## Calculated mean nearest-neighbour distance and work function for films with (100) faces

Let's look at 14 films with (100) faces. We use VASP with PBE to calculate their mean nearest-neighbour distance and work function, and the table sums them up.

| crystal | crystal structure | film | mean nearest-neighbour distance (Å) | work function (eV) |
|---|---|---|---|---|
| ZrSi(100) | Pnma | 3.5 Å | 2.57 | 3.04 |
| Na2ZnHgSb2(100) | – | 9 Å, Hg at the surface | 2.94 | 3.39 |
| BaNi2As2(100) | I4/mmm | 6.2 Å | 2.53 | 3.41 |
| Hf4CN(100) | Cmmm | 7.6 Å | 2.23 | 3.62 |
| NbMo2(100) | Fmmm | 4.8 Å | 2.55 | 3.67 |
| YSi(100) | Cmcm | 8.6 Å | 2.70 | 3.69 |
| TaMoN(100) | P4/nmm | 6.2 Å | 2.10 | 3.84 |
| In2Au(100) | P4/nmm | 3.5 Å | 2.77 | 3.94 |
| ZrAl3(100) | – | 8 Å, Al at the surface | 2.78 | 4.18 |
| NiCu2(100) | C2/m | 11.4 Å | 2.47 | 4.43 |
| NiGe(100) | Pnma | 8.1 Å | 2.38 | 4.60 |
| Pd4Si3Ge(100) | – | 11 Å, Ge at the surface | 2.47 | 4.66 |
| AlNi2Sb(100) | Pmn2_1 | 5.8 Å | 2.46 | 4.68 |
| Pt3W(100) | I4/mmm | 5.9 Å | 2.70 | 5.26 |

If we scan the work function column, Pt3W(100) comes out on top and ZrSi(100) ends up at the bottom. Knowing the work function of a crystal here tells us little about its mean nearest-neighbour distance. Hf4CN(100) and YSi(100) have almost the same work function, 3.62 eV and 3.69 eV, but their mean nearest-neighbour distance differs clearly: 2.23 Å against 2.70 Å.